# Calculated formation energy and volume per atom of crystals of space group F-43m

With VASP 6.6.1, the formation energy and volume per atom were computed at the PBEsol level for 13 crystals of space group F-43m, which are collected in the following table.

| crystal | formation energy (eV/atom) | volume per atom (Å³) |
|---|---|---|
| InBSBr4 | 0.00 | 29.1 |
| CaLaMg4 | -0.11 | 27.4 |
| CaZrIr4 | -0.55 | 16.9 |
| CoNi2Ru | 0.26 | 11.4 |
| SrLaCd4 | -0.32 | 25.6 |
| Cs2KGaCl6 | -1.64 | 33.5 |
| LiHfTiBiO6 | -2.49 | 12.3 |
| InAlSb2 | -0.08 | 31.9 |
| TiAlIr4 | -0.17 | 15.6 |
| Si7GeC8 | -0.19 | 10.5 |
| Cr4CdCoO8 | -1.67 | 10.8 |
| LuScGaAu | -0.70 | 19.9 |
| BaNaSnBiO6 | -1.70 | 14.2 |

The formation energy and the volume per atom appear to be unrelated for the crystals listed here. Although the formation energy is almost equal for Cs2KGaCl6 and Cr4CdCoO8, at -1.64 eV/atom and -1.67 eV/atom, the volume per atom differs markedly: 33.5 Å³ for Cs2KGaCl6 against 10.8 Å³ for Cr4CdCoO8. Averaged over the 3 crystals that contain oxygen, the formation energy is -1.95 eV/atom. For the other crystals the average is -0.35 eV/atom. The highest formation energy in the table is found for CoNi2Ru (0.26 eV/atom), the lowest for LiHfTiBiO6 (-2.49 eV/atom).